Computed mean nearest-neighbour distance and electron affinity for single layers

The table below holds the mean nearest-neighbour distance and electron affinity of 10 single layers. All values were calculated with PBEsol in GPAW.

```
crystal     mean nearest-neighbour distance (Å)  electron affinity (eV)
Bi2Sb2Te5S                                 2.96                    4.45
InI3                                       2.91                    4.47
ZrHfP2ICl                                  2.60                    4.52
NaAgBi2Cl8                                 2.70                    4.64
HgSbSeS2                                   2.41                    4.79
Hf4Se3S5                                   2.56                    5.24
Zr3Se2S4                                   2.56                    5.30
Hf3SnSe7S                                  2.62                    5.57
Hf3TiS8                                    2.48                    5.61
ZrTiSnS6                                   2.46                    5.63
```

Where the mean nearest-neighbour distance is larger, the electron affinity is mostly smaller. An exception is Hf3SnSe7S: its mean nearest-neighbour distance is larger than that of HgSbSeS2 (2.62 Å against 2.41 Å), yet its electron affinity is larger (5.57 eV against 4.79 eV).

At the extremes of electron affinity stand ZrTiSnS6 with 5.63 eV and Bi2Sb2Te5S with 4.45 eV. Nearly equal in mean nearest-neighbour distance (2.60 Å and 2.62 Å), ZrHfP2ICl and Hf3SnSe7S differ clearly in electron affinity (4.52 eV and 5.57 eV).